Table of densities of states near the Fermi level for crystals that contain germanium

We calculated the densities of states near the Fermi level of 7 crystals that contain germanium. The method was PBE, and the program was CP2K. The structures used here come from an earlier relaxation with r2SCAN. The mean atomic mass comes from the formula alone, not from the calculations.

| crystal | structure | mean atomic mass (u) | DOS within 0.2 eV of the Fermi level (states/eV per atom) |
|---|---|---|---|
| Sr2CdGeO5 | Pmm2 | 49 | 0.140 |
| TaWSi2Ge2 | P4mm | 94 | 0.236 |
| Pd2Pt2Si3Ge | Pm | 95 | 0.256 |
| Pd2SiGe | P2_1/m | 78 | 0.294 |
| Pt3SiGe | Cmcm | 137 | 0.350 |
| HfPtGe2 | Pmn2_1 | 130 | 0.372 |
| Ta2Ge2SnC | I-4m2 | 106 | 0.608 |

The table shows a trend. When the density of states near the Fermi level is higher, the mean atomic mass is mostly higher too. Pt3SiGe and Ta2Ge2SnC are a counterexample. With 0.608 states/eV per atom against 0.350 states/eV per atom, Ta2Ge2SnC has the higher density of states near the Fermi level. But its mean atomic mass is lower: 106 u, against 137 u for Pt3SiGe. Ta2Ge2SnC has the highest density of states near the Fermi level in the table, 0.608 states/eV per atom. Sr2CdGeO5 has the lowest, 0.140 states/eV per atom.